### Data set on crystals of three elements: density and formation energy

For 9 crystals of three elements, the density and formation energy were computed with r2SCAN using the unnamed plane-wave code, and the results are collected in the following table.

| crystal | structure | density (g/cm³) | formation energy (eV/atom) |
|---|---|---|---|
| MgZnTe2 | R3m | 4.598 | −0.7902 |
| Mg5CdSe6 | Cm | 3.670 | −1.3490 |
| Y4InN5 | R-3m | 6.308 | −1.5695 |
| SrB2C2 | I4/mcm | 3.734 | −0.4232 |
| ZnCd3O4 | Pm-3m | 7.851 | −1.2463 |
| NaNbS3 | R3c | 3.229 | −1.1067 |
| BaZnSi | P6_3/mmc | 4.750 | −0.4662 |
| Cd5SeS4 | R3m | 4.904 | −0.8081 |
| Al2HgTe4 | P-42m | 5.524 | −0.4675 |

The lowest formation energy was calculated for Y4InN5, −1.5695 eV/atom, whereas SrB2C2 reaches the highest formation energy in the set, −0.4232 eV/atom. When the formation energy is compared with the density across the table, no systematic trend emerges. The density hardly distinguishes Mg5CdSe6 from SrB2C2, at 3.670 g/cm³ and 3.734 g/cm³, whereas their formation energies differ markedly, −1.3490 eV/atom against −0.4232 eV/atom.